Calculated Young's modulus, Debye temperature and Poisson's ratio of crystals that contain magnesium

For 16 crystals that contain magnesium, the Young's modulus, Debye temperature and Poisson's ratio given below were obtained from MACE-MPA-0 calculations performed with MACE.

```
crystal,structure,Young's modulus (GPa),elastic Debye temperature (K),Poisson's ratio
MgGa2O4,spinel,189.78,574.01,0.3016
Mg3SeO6,R-3,189.53,662.79,0.2627
MgCo2O4,Pmmn,176.05,573.19,0.3100
Mg4ZrSnO8,F-43m,156.66,540.83,0.3075
MgSc4CdO8,F-43m,156.22,541.99,0.3064
MgTiN2,I-42d,153.90,602.97,0.3234
CaMgCr4O8,F-43m,140.10,527.21,0.3412
Mg2ZnCdW4O16,C2,136.54,395.92,0.3132
Mg3CdO4,Cm,104.25,441.76,0.3398
Mg3Zn2CdO6,Pm,100.56,415.23,0.3453
MgZn4CdO6,Cm,94.88,363.74,0.3656
Lu2MgAl,Heusler,87.07,256.15,0.2470
Mg3Cd5O8,Pm,74.19,308.48,0.3663
Mg3B2Se6,Pnnm,55.02,276.53,0.3000
MgZn3Te2Se2,Pm,51.79,224.53,0.3084
Mg6TeSe3S2,Pm,45.58,267.76,0.3411
```

The data suggest that the Young's modulus is generally higher in crystals whose Debye temperature is higher. Not all crystals follow this pattern. The Debye temperature is higher for MgTiN2 (602.97 K) than for MgCo2O4 (573.19 K), whereas the Young's modulus of MgTiN2 (153.90 GPa) is lower than that of MgCo2O4 (176.05 GPa).

Mg3B2Se6 and Lu2MgAl likewise do not follow the tendency. With 276.53 K, the Debye temperature of Mg3B2Se6 is higher than the 256.15 K of Lu2MgAl, but its Young's modulus (55.02 GPa) is lower than that of Lu2MgAl (87.07 GPa). Averaged over the 11 crystals that contain oxygen, the Young's modulus is 138.07 GPa, and over the others 78.67 GPa. Of all entries, MgGa2O4 shows the highest Young's modulus, 189.78 GPa, and Mg6TeSe3S2 the lowest, 45.58 GPa.